Table of Young's modulus, minimum optical phonon frequency and density for crystals of space group Pm

Here you find 17 crystals of space group Pm. For each of them, the Young's modulus, minimum optical phonon frequency and density were calculated with PET-OMat-S in UPET, and the table shows the results.

```
crystal	Young's modulus (GPa)	min. optical phonon at Γ (cm⁻¹)	density (g/cm³)
AlIn3Sb3As	55.08	25	5.11
ZrPt7Si5Ge3	109.67	30	11.45
Pd4Pt2SiGe2	113.65	33	11.93
AlIn7AsN7	118.62	42	6.25
Sc2Ga3InN6	209.58	42	6.29
V3Ga3N8	121.36	63	4.36
ZrHf2N4	114.54	65	7.42
TiPdPt2Si4	133.70	75	8.88
Ir4Si3Ge	208.49	83	12.87
CoPtIr2Si4	227.45	84	11.03
NiPd3Si2Ge2	127.19	92	7.93
Al4Ni3Pt	161.44	102	7.66
Fe3Co2Ni6Pd	200.93	102	9.00
Ti3CoSi3Ge	160.22	115	5.15
Zr3HfSi4	216.76	125	6.67
ScAlGa2N4	205.73	130	4.56
FeCo2PdB4	280.23	146	7.93
```

On the whole, the Young's modulus rises with the minimum optical phonon frequency: where the minimum optical phonon frequency is higher, the Young's modulus is mostly higher too. One exception is NiPd3Si2Ge2, whose minimum optical phonon frequency of 92 cm⁻¹ is higher than the 42 cm⁻¹ of Sc2Ga3InN6, whilst its Young's modulus, 127.19 GPa, is lower than 209.58 GPa. The highest Young's modulus in the table belongs to FeCo2PdB4 and the lowest Young's modulus to AlIn3Sb3As.